This table holds density of states near the Fermi level, change in volume per atom and distance to the site's neighbours for 10 point defects in crystals that contain nitrogen. The values come from PBE calculations run in SIESTA.

| crystal | crystal structure | defect | DOS within 0.4 eV of the Fermi level (states/eV per atom) | change in volume (%) | mean distance to neighbours (Å) |
|---|---|---|---|---|---|
| Cu2NF | P-4m2 | 12.5% C | 0.4 | -0.4 | 1.90 |
| AlGaAsN | P3m1 | 25% C | 0.1 | -9.4 | 2.00 |
| AlGa5P2N4 | P3m1 | 8.33% O | 0.1 | 1.5 | 2.14 |
| HfTi2CN2 | P3m1 | 12.5% Nb, +1% biaxial strain in the (0001) plane | 0.4 | 0.4 | 2.21 |
| ZrTi4N5 | Immm | 20% O | 0.5 | 0.4 | 2.22 |
| Nb2N | P-31m | 11.1% B | 0.4 | 1.2 | 2.22 |
| Ti2NbCN2 | Immm | 10% P | 0.4 | 3.7 | 2.36 |
| Hf4N3 | I4/mmm | 6.67% P | 0.5 | 3.1 | 2.44 |
| Ca2N | R-3m | 25% C | 0.4 | 4.1 | 2.48 |
| Nb3RuN4 | P3m1 | 16.7% Sn, −0.75% biaxial strain in the (0001) plane | 0.5 | 7.8 | 2.99 |

Nb3RuN4 with 16.7% Sn tops the table in change in volume per atom with 7.8 %, while AlGaAsN with 25% C comes last with -9.4 %. In most pairs, the crystal with the larger distance to the site's neighbours also has the larger change in volume per atom. Compare ZrTi4N5 with 20% O with AlGa5P2N4 with 8.33% O. With 2.22 Å, ZrTi4N5 with 20% O has a larger distance to the site's neighbours than AlGa5P2N4 with 8.33% O (2.14 Å), and still its change in volume per atom of 0.4 % is smaller than that of AlGa5P2N4 with 8.33% O, which is 1.5 %. Of the crystals in the table, 3 contain niobium. Their mean change in volume per atom is 4.2 %, and that of the others is 0.0 %.